Calculated work function and density of states near the Fermi level of films that contain aluminium

For 8 films that contain aluminium, the work function and density of states near the Fermi level were calculated with PBE+D3(BJ) using VASP and are given below. The crystal structures had previously been relaxed with PBE.

```
crystal       crystal structure    film  work function (eV)  DOS within 0.2 eV of the Fermi level (states/eV per atom)
GaAlAs2(110)             P4/mmm  13.4 Å                4.65                                                      0.598
Li3Al2(0001)               R-3m   9.4 Å                4.17                                                      0.447
Al2In(10-10)          CdI2 type  13.3 Å                3.95                                                      0.445
Li9Al4(100)                 P-1  13.0 Å                3.68                                                      0.409
LiAl3(311)           Cu3Au type  12.1 Å                3.98                                                      0.364
AlCu(001)                  Pmmn  10.3 Å                4.21                                                      0.358
NaAlGe(100)              P4/nmm  10.5 Å                3.50                                                      0.184
AlCuH4(100)                Cmmm   8.8 Å                4.21                                                      0.101
```

No consistent connection is found here between density of states near the Fermi level and work function. The work function ranges from 3.50 eV for NaAlGe(100) to 4.65 eV for GaAlAs2(110).